Using GPAW 26.7.0 with PBE0@PBE, we computed the band gap and electron affinity of 12 films that contain zinc. The table summarizes the results. All crystal structures used here come from an earlier relaxation with PBE.

```
crystal,crystal structure,film,band gap (eV),electron affinity (eV)
SrZnPF(100),P4/nmm,4.0 Å,2.8,2.575
ZnCdTe2(11-20),R3m,9.0 Å,2.9,3.202
ZnCd2Te2S(010),Cm,6.6 Å,3.1,3.304
ZnSiN2(11-20),P3m1,6.1 Å,3.4,3.375
ZnCdSeS(11-20),P3m1,6.2 Å,3.7,3.387
ZnO(110),zinc blende,6.5 Å,3.7,4.208
ZnCd2SeS2(11-20),P3m1,4.1 Å,3.9,3.188
MgZnSe2(11-20),P3m1,6.2 Å,4.1,2.935
MgZnSeS(11-20),P3m1,6.0 Å,4.4,2.815
Mg2ZnO3(010),Immm,8.5 Å,4.8,2.028
Li3Zn2SbO6(010),C2/m,9.2 Å,4.8,2.712
MgZnF4(100),Cmmm,10.1 Å,7.3,3.800
```

In this table, band gap and electron affinity show no clear relation. Of all entries, ZnO(110) has the largest electron affinity, at 4.208 eV, and Mg2ZnO3(010) the smallest, at 2.028 eV.